# Comparison of point defects in crystals that contain sulfur by maximum shift of a host atom and defect formation energy

The table lists maximum shift of a host atom and defect formation energy for 12 point defects in crystals that contain sulfur, calculated with PBE in VASP 6.6.1.

```
crystal,crystal structure,defect,max. shift of a host atom (Å),defect formation energy (eV)
Sc2ZnS4,spinel,"Sc vacancy, cell of 27 atoms",0.197,8.4
BaS,rock salt,"Ba vacancy, cell of 31 atoms",0.167,7.0
Mg8TeSe3S4,P3m1,"S vacancy (site 3 of 4), cell of 47 atoms",0.344,4.3
CdZnS2,P3m1,"Cd vacancy, cell of 35 atoms",0.225,3.6
Zn5CdSe2S4,P3m1,"Se vacancy (next to 4 Zn), cell of 35 atoms",0.690,3.4
MnSO4,Cmcm,"S interstitial, cell of 37 atoms",1.952,3.1
MgZn2Cd3S6,P3m1,"S vacancy (site 1 of 6), cell of 35 atoms",0.775,2.9
CuIr2S4,spinel,"C interstitial, cell of 29 atoms",1.401,2.8
Hf3As2S3,P-62m,"S vacancy, cell of 23 atoms",0.186,2.3
GeSn2Te2S,P3m1,"Te-on-Sn antisite (3-fold site), cell of 24 atoms",0.529,1.5
Cd3TeSeS,P3m1,"Te-on-Se antisite (site 2 of 2), cell of 36 atoms",0.149,0.4
ZnCd4Te3S2,R3m,"S-on-Te antisite (next to 3 Cd and 1 Zn), cell of 30 atoms",0.270,-0.5
```

Sorted by maximum shift of a host atom, the crystals show no clear pattern in defect formation energy.